### Crystals that contain oxygen and their volume per atom, effective electron mass and band gap

Below are 11 crystals that contain oxygen. Their volume per atom, effective electron mass and band gap were calculated with revPBE. The program was SIESTA 5.4.2. With revPBE, calculated band gaps usually come out below the measured values. Measured volumes are usually slightly smaller than those from revPBE. This makes the calculated densities slightly too low.

| crystal | volume per atom (Å³) | electron mass (mₑ) | band gap (eV) |
|---|---|---|---|
| TiRuO3 (R3c) | 10.6 | 1.470 | 0.462 |
| ScInCu2O4 (P2/m) | 14.1 | 0.624 | 1.171 |
| CaAg2O2 (C2/c) | 19.2 | 0.832 | 1.319 |
| WO3 (Cmcm) | 14.5 | 0.391 | 1.397 |
| In2Ge2O7 (C2/m) | 14.0 | 0.206 | 1.410 |
| Si3SnO8 (P2/m) | 9.3 | 0.385 | 2.261 |
| LuGa3O6 (R3) | 11.3 | 0.247 | 2.341 |
| GeO2 (P6_222) | 17.2 | 0.499 | 2.642 |
| BaTi3Pb2O9 (P3m1) | 13.5 | 1.850 | 2.699 |
| ScTaO4 (Cmc2_1) | 13.3 | 2.224 | 3.442 |
| SiGeO4 (Cc) | 15.7 | 0.756 | 4.064 |

In this table the volume per atom and the band gap show no clear relation. The volume per atom ranges from 9.3 Å³ for Si3SnO8 to 19.2 Å³ for CaAg2O2.